## Crystals that contain tellurium and their calculated density and volume per atom

For 7 crystals that contain tellurium, I calculated the density and volume per atom with B3LYP, using VASP 6.6.1. The values are collected below. Unlike the other columns, the mean atomic mass is taken from the formula rather than from any calculation.

```
crystal	density (g/cm³)	volume per atom (Å³)	mean atomic mass (u)
TaTe (CsCl type)	12.50	20.5	154
PbTe (CsCl type)	8.16	34.1	167
PbTe (rock salt)	7.52	37.0	167
InTe (rock salt)	6.29	32.0	121
BeTe (rock salt)	5.63	20.1	68
CdTe (zinc blende)	5.34	37.3	120
BeTe (zinc blende)	4.86	23.3	68
```

BeTe (zinc blende) shows the lowest density (4.86 g/cm³), and TaTe the highest (12.50 g/cm³). As a rule, though not without exceptions, a higher density goes together with a higher mean atomic mass in this table. An exception is TaTe: its density (12.50 g/cm³) is higher than that of PbTe (rock salt) (7.52 g/cm³), yet its mean atomic mass (154 u) is lower than that of PbTe (rock salt) (167 u). The comparison is explained by the volumes per atom. Those of PbTe (rock salt) and TaTe are 37.0 Å³ and 20.5 Å³, respectively, so the greater room taken by the atoms of PbTe (rock salt) gives it the lower density even though they are heavier, density being mass per atom over volume per atom.